I calculated the mean nearest-neighbour distances of 11 crystals that contain lanthanum with SCAN, running VASP 6.6.1, and set out the values in the table below. The mean atomic mass in the table is not a result of the calculations. It follows directly from the chemical formula.

\begin{tabular}{lrrr}
\hline
crystal & structure & mean nearest-neighbour distance (Å) & mean atomic mass (u) \\
\hline
LaB6 & Pm-3m & 1.8535 & 29.1 \\
LaScF6 & P2/m & 2.1921 & 37.2 \\
LaYO3 & P2/m & 2.3095 & 55.2 \\
LaSO & Cmce & 2.2855 & 62.3 \\
LaFeAsO & P4/nmm & 2.3250 & 71.4 \\
LaYS2 & P4/mmm & 2.8542 & 73.0 \\
La2PtO4 & I4/mmm & 2.2229 & 76.7 \\
La3Si2 & P4/mbm & 2.9020 & 94.6 \\
LaPd2Ge2 & I4/mmm & 2.6771 & 99.4 \\
La2In8Ir & P4/mmm & 3.0604 & 126.2 \\
LaTe & rock salt & 3.2403 & 133.3 \\
\hline
\end{tabular}

- The mean nearest-neighbour distance ranges from 1.8535 Å for LaB6 to 3.2403 Å for LaTe.
- Looking down the table, I see that the crystals with a higher mean atomic mass mostly show a larger mean nearest-neighbour distance too.
- A counterexample: La2PtO4 (mean atomic mass 76.7 u, mean nearest-neighbour distance 2.2229 Å) and LaYO3 (mean atomic mass 55.2 u, mean nearest-neighbour distance 2.3095 Å). The mean atomic mass of La2PtO4 is higher, yet its mean nearest-neighbour distance is smaller.